# Lattice parameter a, density of states near the Fermi level and lattice parameter b for a set of crystals of space group P2/m that contain tellurium

For 6 crystals of space group P2/m that contain tellurium we tabulate the lattice parameter a, density of states near the Fermi level and lattice parameter b. These are computed results, obtained with r2SCAN+rVV10 using the unnamed code.

| crystal | a (Å) | DOS within 0.2 eV of the Fermi level (states/eV per atom) | b (Å) |
|---|---|---|---|
| TaMoTe4 | 6.28 | 0.519 | 3.620 |
| TaSnTe4 | 6.56 | 0.366 | 3.816 |
| HfPdTe4 | 6.32 | 0.433 | 4.017 |
| ZrTaTe4 | 6.64 | 0.498 | 3.824 |
| PtWTe4 | 5.92 | 0.532 | 3.769 |
| TaPtTe4 | 6.20 | 0.580 | 3.879 |

The largest lattice parameter a in the table belongs to ZrTaTe4, at 6.64 Å, and the smallest to PtWTe4, at 5.92 Å. There is a tendency, rather than a strict rule, for a larger lattice parameter a to accompany a lower density of states near the Fermi level. One case running against this is ZrTaTe4, whose lattice parameter a (6.64 Å) exceeds that of TaSnTe4 (6.56 Å) while its density of states near the Fermi level (0.498 states/eV per atom) is higher than that of TaSnTe4 (0.366 states/eV per atom).